Crystals of four elements and their calculated density, elastic constant C12 and elastic constant C11

Below, density, elastic constant C12 and elastic constant C11 for 6 crystals of four elements. All of it was calculated in the unnamed code at the r2SCAN+rVV10 level.

| crystal | density (g/cm³) | C12 (GPa) | C11 (GPa) |
|---|---|---|---|
| ScInGe2S5 (P3m1) | 3.909 | 44 | 91.13 |
| AlGa2In2P5 (I-4m2) | 4.116 | 33 | 150.02 |
| Li2MnCoP2 (P-4m2) | 3.993 | 52 | 191.12 |
| MgHf2ZnO6 (R3) | 7.907 | 158 | 314.05 |
| YScAl2O6 (R3) | 4.487 | 160 | 363.48 |
| YScInN3 (P3m1) | 6.301 | 114 | 367.00 |

The density spans from ScInGe2S5, at 3.909 g/cm³, to MgHf2ZnO6, at 7.907 g/cm³. A higher elastic constant C11 usually comes with a higher density here, with some exceptions. Compare Li2MnCoP2 and AlGa2In2P5. The elastic constant C11 of Li2MnCoP2 is higher (191.12 GPa against 150.02 GPa), but its density is lower (3.993 g/cm³ against 4.116 g/cm³).